This section collects minimum direct gaps for 8 crystals of space group P-42m. The values are results of GLLB-SC calculations carried out with GPAW. The geometries were taken from an earlier relaxation with PBE. Only the mean atomic mass is not a calculated quantity here. It is fixed by the formula.

| crystal | minimum direct gap (eV) | mean atomic mass (u) |
|---|---|---|
| CaCdHg6S8 | 0.95 | 100.8 |
| Y2GaInN4 | 1.63 | 52.3 |
| NaLi2TiCuSe4 | 3.10 | 51.6 |
| Al2GaInP4 | 2.48 | 45.3 |
| MgZn2SnO4 | 1.83 | 42.2 |
| YAl2InN4 | 3.10 | 39.2 |
| Al2GaInN4 | 3.10 | 36.8 |
| Si14GeSn | 0.64 | 36.5 |

Among the entries, 3 contain aluminium. Their mean minimum direct gap is 2.89 eV, compared with 1.63 eV for the rest. Comparing the minimum direct gap with the mean atomic mass across the table reveals no consistent pattern.